# Computed density, mean nearest-neighbour distance, density of states near the Fermi level and formation energy for crystals that contain cadmium

The density, mean nearest-neighbour distance, density of states near the Fermi level and formation energy reported here for 8 crystals that contain cadmium are calculated values. I obtained them with PBEsol, as implemented in VASP 6.6.1, and list them in the table.

| crystal | density (g/cm³) | mean nearest-neighbour distance (Å) | DOS within 0.2 eV of the Fermi level (states/eV per atom) | formation energy (eV/atom) |
|---|---|---|---|---|
| InCd2AsO2 (I4/mmm) | 7.031 | 2.33 | 0.121 | −0.5821 |
| CdWN2 (P6_3/mmc) | 11.867 | 2.19 | 0.127 | −0.1979 |
| CdSnB4 (Pmmm) | 6.660 | 2.10 | 0.249 | 0.5329 |
| Zn5Cd3 (Pmm2) | 8.141 | 2.76 | 0.259 | 0.0960 |
| Ga5Cd3 (Pmm2) | 7.403 | 2.95 | 0.358 | 0.0480 |
| Sr2CdPt2 (Immm) | 9.296 | 2.89 | 0.441 | −0.6958 |
| CaLaCd4 (F-43m) | 7.061 | 3.13 | 0.497 | −0.3429 |
| SmCd (CsCl type) | 7.872 | 3.30 | 4.360 | −0.3486 |

The calculated density of states near the Fermi level is lowest for InCd2AsO2, with 0.121 states/eV per atom, and highest for SmCd, with 4.360 states/eV per atom. The mean nearest-neighbour distance and the density of states near the Fermi level broadly go together in this table. A larger mean nearest-neighbour distance usually comes with a higher density of states near the Fermi level. An exception is InCd2AsO2: its mean nearest-neighbour distance of 2.33 Å is larger than that of CdSnB4 (2.10 Å), but its density of states near the Fermi level is lower, 0.121 states/eV per atom compared with 0.249 states/eV per atom.